# Point defects in crystals that contain tellurium: maximum gap near the Fermi level and maximum atomic spin moment

For 11 point defects in crystals that contain tellurium we computed the maximum gap near the Fermi level and maximum atomic spin moment with PBE0 in VASP 6.6.1, and the results are collected in the table. The crystal structures were relaxed beforehand with PBE, a different method from the one used for these values.

```
crystal        crystal structure                        defect  max. gap near the Fermi level (eV)  max. spin moment of an atom (μB)
ZnCdTe2                     P3m1                      5.56% As                                1.14                              0.14
BeCdTeSe                    P3m1    Sb-doped, cell of 36 atoms                                1.49                              0.16
Y2MgTe4                    P-6m2   Y vacancy, cell of 27 atoms                                1.26                              0.91
CdTe                    wurtzite    In-doped, cell of 36 atoms                                0.96                              0.12
Zn3Cd3TeSe3S2               P31m  Cd vacancy, cell of 35 atoms                                1.32                              0.37
Hg2TeSe                     P3m1    Mn-doped, cell of 36 atoms                                1.13                              4.37
Mn2Cd3Te5                    R3m    Bi-doped, cell of 30 atoms                                0.58                              4.53
RbFeTe2                     C2/c  Rb vacancy, cell of 31 atoms                                1.18                              3.52
MnZn2Te3                    Imm2     I-doped, cell of 36 atoms                                2.05                              4.47
HgCdTe2                      R3m  Cd vacancy, cell of 27 atoms                                0.34                              0.25
MgTe                    wurtzite  Mg vacancy, cell of 35 atoms                                2.48                              0.30
```

In this table the maximum gap near the Fermi level and the maximum atomic spin moment show no clear relation to each other.